## Values of change in volume per atom, distance to the site's neighbours and maximum gap near the Fermi level for point defects in crystals that contain selenium

Values of change in volume per atom, distance to the site's neighbours and maximum gap near the Fermi level are given for 18 point defects in crystals that contain selenium. They were obtained from PBE calculations run in VASP 6.6.1.

| crystal | crystal structure | defect | change in volume (%) | mean distance to neighbours (Å) | max. gap near the Fermi level (eV) |
|---|---|---|---|---|---|
| Zn3CdSe2S2 | P3m1 | N-doped, cell of 32 atoms | −3.2 | 2.004 | 0.88 |
| Pb6Te5Se | C2/m | P-doped, cell of 24 atoms | −3.0 | 2.988 | 0.57 |
| CdSe | zinc blende | Cu-doped, cell of 32 atoms | −2.2 | 2.455 | 0.31 |
| Cd5Te4Se | Cm | S-doped, cell of 30 atoms | −2.2 | 2.613 | 0.48 |
| Zn2Cd4Te3Se3 | Cm | 25% Al | −1.5 | 2.586 | 0.35 |
| CaY2Se4 | spinel | Sc-doped, cell of 28 atoms | −1.4 | 2.760 | 2.04 |
| YHSe | P-6m2 | Hf-doped, +0.5% biaxial strain in the (0001) plane, cell of 24 atoms | −1.3 | 2.018 | 1.27 |
| Zn2SeS | R3m | P-doped, cell of 28 atoms | −1.1 | 2.320 | 1.30 |
| Mg2Cd2Te3Se | Amm2 | P-doped, cell of 32 atoms | −0.8 | 2.547 | 1.20 |
| Mg2Hg2SeS3 | P3m1 | 12.5% Al | −0.8 | 2.315 | 0.65 |
| ZnCdSeS | P3m1 | Al-doped, cell of 32 atoms | −0.5 | 2.400 | 0.93 |
| Cd2TeSe | R3m | As-doped, cell of 28 atoms | −0.4 | 2.617 | 0.28 |
| ZnSe | wurtzite | P-doped, +2% biaxial strain in the (0001) plane, cell of 36 atoms | −0.3 | 2.349 | 1.05 |
| Cd2SeS | P3m1 | P-doped, cell of 36 atoms | 0.0 | 2.524 | 0.68 |
| MgZnSe2 | R3m | Sb-doped, cell of 28 atoms | 2.4 | 2.846 | 0.99 |
| MgCdSe2 | P6_3mc | 6.25% Br | 2.5 | 2.950 | 1.12 |
| Zn4SeS3 | Pm | 12.5% Ga | 2.8 | 2.511 | 1.05 |
| NaLiCu2Se2 | P4mm | 25% Br | 19.1 | 3.394 | 0.54 |

Sc-doped CaY2Se4 has the largest maximum gap near the Fermi level in the table, 2.04 eV. The smallest is that of As-doped Cd2TeSe, 0.28 eV. The maximum gap near the Fermi level does not follow the distance to the site's neighbours in any consistent way here. Mean maximum gap near the Fermi level: 0.58 eV for the 5 crystals that contain tellurium, 0.99 eV for the rest.